**Fermi velocity and density calculated for crystals that contain lithium**

Calculated values of the Fermi velocity and density for 14 crystals that contain lithium are summarized below. The calculations used r2SCAN as implemented in VASP.

| crystal | structure | mean Fermi velocity (×10⁵ m/s) | density (g/cm³) |
|---|---|---|---|
| LiCd2Pt | Heusler | 10.8 | 10.30 |
| LiMgPdSn | F-43m | 10.2 | 6.33 |
| Li2CdPb | Heusler | 10.7 | 7.00 |
| Li2PdSb | F-43m | 8.2 | 6.32 |
| LiW | Pmma | 4.7 | 9.85 |
| Li2CdPb | P-6m2 | 9.2 | 6.32 |
| LiMgH2 | P4/mmm | 6.7 | 1.16 |
| BaLi2 | P6/mmm | 4.7 | 2.18 |
| LiIn | Fd-3m | 5.5 | 5.13 |
| LiGa2Ir | Heusler | 8.7 | 10.26 |
| LiMg2Pd | Heusler | 8.9 | 4.04 |
| LiCo2Ge | Heusler | 5.2 | 7.71 |
| LiAl3 | I4/mmm | 11.2 | 2.28 |
| LiHgO | P4/mmm | 9.4 | 9.27 |

Of all entries, LiCd2Pt shows the highest density and LiMgH2 the lowest, at 10.30 g/cm³ and 1.16 g/cm³ respectively. The data give no clear sign that the Fermi velocity depends on the density. A mean density of 3.84 g/cm³ is found for the 3 crystals that contain magnesium, compared with 6.97 g/cm³ for the rest.